Calculated work function and density of states near the Fermi level for films with (100) faces

Here we look at 14 films with (100) faces. The table shows their work function and density of states near the Fermi level. We calculated these values with PW91, using SIESTA. The structures used here were not relaxed with the same method. They were relaxed beforehand with PBEsol.

| crystal | crystal structure | film | work function (eV) | DOS within 0.2 eV of the Fermi level (states/eV per atom) |
|---|---|---|---|---|
| Ta2NbC3(100) | C2/m | 20.0 Å | 3.436 | 0.271 |
| Al3Cu4(100) | C2/m | 8.4 Å | 4.253 | 0.308 |
| VO2(100) | P4_2/mnm | 11.3 Å | 5.745 | 0.419 |
| NbIrSi(100) | Pnma | 12.8 Å | 4.601 | 0.442 |
| CaGa(100) | Cmcm | 3.9 Å | 1.444 | 0.454 |
| NiPtSiGe(100) | Pmn2_1 | 7.0 Å | 4.673 | 0.464 |
| Al5CoNi2Rh2(100) | C2/m | 11.7 Å | 4.085 | 0.469 |
| PtIrSiGe(100) | Pmn2_1 | 7.2 Å | 4.693 | 0.519 |
| BaSrRuO4(100) | I4mm | 9.7 Å | 2.739 | 0.688 |
| Ta2CN(100) | Imm2 | 4.5 Å | 3.728 | 0.718 |
| HfCo2Si2(100) | I4/mmm | 3.7 Å | 4.479 | 0.872 |
| WMo(100) | Cmmm | 9.4 Å | 3.456 | 0.959 |
| FeNi3(100) | I4/mmm | 3.5 Å | 4.506 | 1.169 |
| PdPt4(100) | C2/m | 12.0 Å | 5.407 | 1.813 |

The density of states near the Fermi level and the work function do not follow each other in any clear way. Knowing one does not tell you the other in this table. Take the 3 crystals that contain platinum. Their work function averages 4.924 eV. The other crystals average 3.861 eV. Let us start with the work function. VO2(100) has the largest work function in the table, at 5.745 eV. CaGa(100) has the smallest, at 1.444 eV.